**Computed minimum optical phonon frequency, density and maximum zone-centre phonon frequency without LO shift, crystals of space group P4/nmm**

Calculated values of minimum optical phonon frequency, density and maximum zone-centre phonon frequency without LO shift follow for 13 crystals of space group P4/nmm. Method: PET-OMat-S. Program: UPET.

<table>
<tr><th>crystal</th><th>min. optical phonon at Γ (cm⁻¹)</th><th>density (g/cm³)</th><th>max. phonon at Γ, no LO shift (cm⁻¹)</th></tr>
<tr><td>SnSO</td><td>-95.3</td><td>5.6</td><td>589.55</td></tr>
<tr><td>BeInP</td><td>-28.9</td><td>4.5</td><td>519.53</td></tr>
<tr><td>PtSO</td><td>-334.5</td><td>10.5</td><td>388.93</td></tr>
<tr><td>PdSi</td><td>124.1</td><td>7.7</td><td>328.73</td></tr>
<tr><td>NaMgGe</td><td>104.7</td><td>2.8</td><td>270.06</td></tr>
<tr><td>PdRuGe</td><td>54.6</td><td>10.0</td><td>269.29</td></tr>
<tr><td>LaTeCl</td><td>56.8</td><td>5.8</td><td>225.93</td></tr>
<tr><td>Cu2Ag</td><td>51.6</td><td>9.0</td><td>220.23</td></tr>
<tr><td>PtW</td><td>50.4</td><td>19.9</td><td>197.15</td></tr>
<tr><td>Na2ScBiSb</td><td>-116.8</td><td>4.5</td><td>191.27</td></tr>
<tr><td>MgAuBi</td><td>-38.5</td><td>9.6</td><td>184.85</td></tr>
<tr><td>MnCdSb2</td><td>-28.1</td><td>7.3</td><td>178.97</td></tr>
<tr><td>NaZnSb</td><td>28.2</td><td>4.6</td><td>171.12</td></tr>
</table>

Knowing the density of a crystal in this table says little about its minimum optical phonon frequency. At the top of the range in minimum optical phonon frequency stands PdSi, with 124.1 cm⁻¹. At the bottom stands PtSO, with -334.5 cm⁻¹. Any negative value among the phonon frequencies marks an imaginary mode, and so an unstable structure in this form.